**The band gap and formation energy of crystals of space group Pc**

The table lists the band gap and formation energy of 8 crystals of space group Pc, calculated with PBE in ABINIT 10.8.3. The mean atomic mass is not a calculated result. It follows directly from the formula.

| crystal | band gap (eV) | mean atomic mass (u) | formation energy (eV/atom) |
|---|---|---|---|
| HfTiTe4 | 0.0 | 122.79 | -0.557 |
| HfTiSe4 | 0.3 | 90.37 | -1.026 |
| HfTiS4 | 0.6 | 59.10 | -1.265 |
| Cd2SiSnN4 | 0.6 | 53.46 | -0.111 |
| Mg2SiSnN4 | 2.1 | 31.43 | -0.708 |
| TaAlO4 | 3.3 | 45.32 | -2.861 |
| HfGeO4 | 3.4 | 52.52 | -2.499 |
| ZrHfO4 | 3.9 | 55.62 | -3.409 |

- A rough rule holds in this set. A larger band gap tends to come with a lower formation energy. Treat it as a tendency only.
- The trend does not hold for every pair. Compare Cd2SiSnN4 with HfTiSe4. The band gap of Cd2SiSnN4 is 0.6 eV, that of HfTiSe4 is 0.3 eV. But the formation energy of Cd2SiSnN4 is higher, at -0.111 eV/atom against -1.026 eV/atom.
- Look at the 3 crystals that contain oxygen. On average their band gap is 3.5 eV. For all the others it is 0.7 eV.